# Volume per atom and density of crystals of space group P6_3mc

Below are 8 crystals of space group P6_3mc. For each, volume per atom and density were computed with PET-MAD-S 1.6 in UPET 0.3.1.

| crystal | volume per atom (Å³) | density (g/cm³) |
|---|---|---|
| HgTe | 35.6 | 7.658 |
| HfNbAlC | 15.4 | 8.380 |
| HfC | 14.8 | 10.670 |
| ZrSiC2 | 13.5 | 4.423 |
| HfSiC2 | 13.1 | 7.301 |
| GeC | 11.9 | 5.895 |
| TiSiC2 | 11.7 | 3.534 |
| AlB2N3 | 7.4 | 3.385 |

Density and volume per atom go together, as a rule. A higher density mostly comes with a larger volume per atom. Exceptions exist. Take HfC: its density, 10.670 g/cm³, is higher than that of HgTe, 7.658 g/cm³. Yet its volume per atom, 14.8 Å³, is smaller than that of HgTe, 35.6 Å³. To find the density, take the mean atomic mass in u, divide by the volume per atom in Å³, and multiply by 1.6605. The unit is then g/cm³. HgTe has the largest volume per atom in the table, 35.6 Å³. AlB2N3 has the smallest volume per atom, 7.4 Å³.